### Density of states near the Fermi level, Fermi velocity, density and lattice parameter a in crystals of the CdI2 type

We use SIESTA 5.4.2 to calculate, with vdW-DF-C09, the density of states near the Fermi level, Fermi velocity, density and lattice parameter a of 11 crystals of the CdI2 type. The table collects the results.

```
crystal  DOS within 0.2 eV of the Fermi level (states/eV per atom)  mean Fermi velocity (×10⁵ m/s)  density (g/cm³)   a (Å)
Cu2Rh                                                         0.84                            3.67            10.33  2.6090
VS2                                                           0.70                            3.35             3.92  3.1552
Cu2Ir                                                         0.69                            4.34            14.07  2.6303
NbTe2                                                         0.67                            4.39             7.32  3.6758
CoTe2                                                         0.57                            5.15             7.78  3.7506
NbS2                                                          0.55                            4.77             4.72  3.3273
BaSi2                                                         0.33                            5.85             4.27  4.0760
GeSe2                                                         0.30                            4.21             5.75  3.6633
TiSe2                                                         0.28                            4.02             5.44  3.5058
CaSi2                                                         0.18                            6.46             2.52  3.8935
TiS2                                                          0.18                            3.34             3.41  3.3658
```

Crystals with a larger lattice parameter a mostly have a higher Fermi velocity as well. GeSe2 and NbS2 break the tendency. The lattice parameter a is larger for GeSe2 (3.6633 Å, against 3.3273 Å), while the Fermi velocity is lower for GeSe2 (4.21 ×10⁵ m/s, against 4.77 ×10⁵ m/s). The lattice parameter a is largest for BaSi2 and smallest for Cu2Rh: 4.0760 Å against 2.6090 Å.